Films with (001) faces that contain nitrogen, computed mean nearest-neighbour distance, work function and surface energy

For 15 films with (001) faces that contain nitrogen, mean nearest-neighbour distance, work function and surface energy were calculated with r2SCAN, using the unnamed plane-wave code. The results are tabulated below.

| crystal | crystal structure | film | mean nearest-neighbour distance (Å) | work function (eV) | surface energy (J/m²) |
|---|---|---|---|---|---|
| YSc2N3(001) | Immm | 14.7 Å | 2.2052 | 3.6 | 3.14 |
| ZrTi2N3(001) | Immm | 9.3 Å | 2.0969 | 3.2 | 3.00 |
| Ti2CrN3(001) | Immm | 8.8 Å | 2.0352 | 3.2 | 2.81 |
| Hf3CN2(001) | Immm | 14.5 Å | 2.2257 | 2.8 | 2.70 |
| HfVN2(001) | Pmmn | 15.3 Å | 2.1233 | 3.8 | 2.56 |
| Ti2N(001) | I4_1/amd | 8.8 Å | 2.0561 | 3.6 | 2.05 |
| HfN(001) | rock salt | 4.5 Å | 2.2416 | 2.7 | 1.68 |
| Ta4N5(001) | I4/m | 6.4 Å | 2.0565 | 2.7 | 1.61 |
| HfTi4N4(001) | I4/m | 6.3 Å | 2.0566 | 2.6 | 1.58 |
| ZrN(001) | rock salt | 6.8 Å | 2.2292 | 2.0 | 1.56 |
| TiN(001) | rock salt | 8.4 Å | 2.0337 | 2.7 | 1.55 |
| ZrTi4N5(001) | I4/m | 6.4 Å | 2.0603 | 2.6 | 1.43 |
| ThN(001) | rock salt | 7.7 Å | 2.5193 | 2.2 | 1.30 |
| LaNiBN(001) | P4/nmm | 14.7 Å | 1.9092 | 2.2 | 0.95 |
| Ca2InN(001) | Cmcm | 5.0 Å | 2.4534 | 2.9 | 0.64 |

At the top of the work function range is HfVN2(001) with 3.8 eV. At the bottom is ZrN(001) with 2.0 eV. Crystals with a larger work function mostly have a higher surface energy as well. Compare Ca2InN(001) and HfTi4N4(001): work function is 2.9 eV and 2.6 eV, surface energy is 0.64 J/m² and 1.58 J/m². So Ca2InN(001) has the larger work function but the lower surface energy. HfVN2(001) is also an exception: it has the larger work function (3.8 eV against 3.2 eV for ZrTi2N3(001)), yet its surface energy is lower, at 2.56 J/m² against 3.00 J/m².